Table of mean nearest-neighbour distance, surface energy and maximum atomic spin moment for films with (110) faces

For 15 films with (110) faces, the mean nearest-neighbour distance, surface energy and maximum atomic spin moment were calculated with PBE. The calculations were run in VASP, and the results are collected in the table.

```
crystal        crystal structure    film  mean nearest-neighbour distance (Å)  surface energy (J/m²)  max. spin moment of an atom (μB)
NiCu(110)                   C2/m   9.6 Å                               2.4350                  2.013                               0.5
AlFe2W(110)              Heusler   8.3 Å                               2.4586                  2.418                               1.2
Co3NiB2(110)                Fmm2   7.2 Å                               2.0376                  2.424                               1.6
CoCu2(110)              fluorite   9.8 Å                               2.3723                  1.075                               1.8
Co(110)                      fcc  12.4 Å                               2.4190                  2.437                               1.8
LiCoO2(110)               P4/mmm   4.2 Å                               1.8994                  0.347                               2.2
ZnFeCo2(110)              P4/mmm   6.1 Å                               2.4185                  1.975                               2.8
FeCo(110)              CsCl type   4.0 Å                               2.3646                  2.229                               2.8
Fe2Ni(110)                I4/mmm   8.8 Å                               2.4651                  2.338                               2.9
Fe3Co2Pt(110)             P4/mmm   5.9 Å                               2.4595                  2.223                               3.0
Fe2CoPd(110)              P4/mmm   5.8 Å                               2.4640                  1.950                               3.0
FePd(110)                 P4/mmm   5.7 Å                               2.6257                  1.773                               3.2
Mn2ZnNi(110)              P4/mmm   8.3 Å                               2.5027                  1.494                               3.8
MnCoNiPd(110)               Pmm2   8.6 Å                               2.4758                  1.597                               3.8
MnPtSb(110)         half-Heusler   8.8 Å                               2.6245                  0.994                               4.0
```

For MnPtSb(110), a maximum atomic spin moment of 4.0 μB is calculated, which is the largest in the table. The smallest maximum atomic spin moment is that of NiCu(110), 0.5 μB. When the crystals are compared by maximum atomic spin moment, those with the larger values are mostly found to have a larger mean nearest-neighbour distance too. An exception is found for LiCoO2(110) and NiCu(110): the maximum atomic spin moment of LiCoO2(110) is larger (2.2 μB against 0.5 μB), yet its mean nearest-neighbour distance is smaller (1.8994 Å against 2.4350 Å). A further exception is seen for FeCo(110) and AlFe2W(110), where FeCo(110) has the larger maximum atomic spin moment (2.8 μB vs. 1.2 μB) while its mean nearest-neighbour distance, 2.3646 Å, is smaller than that of AlFe2W(110), 2.4586 Å. A mean maximum atomic spin moment of 3.9 μB is found for the 3 crystals that contain manganese, compared with 2.2 μB for the rest.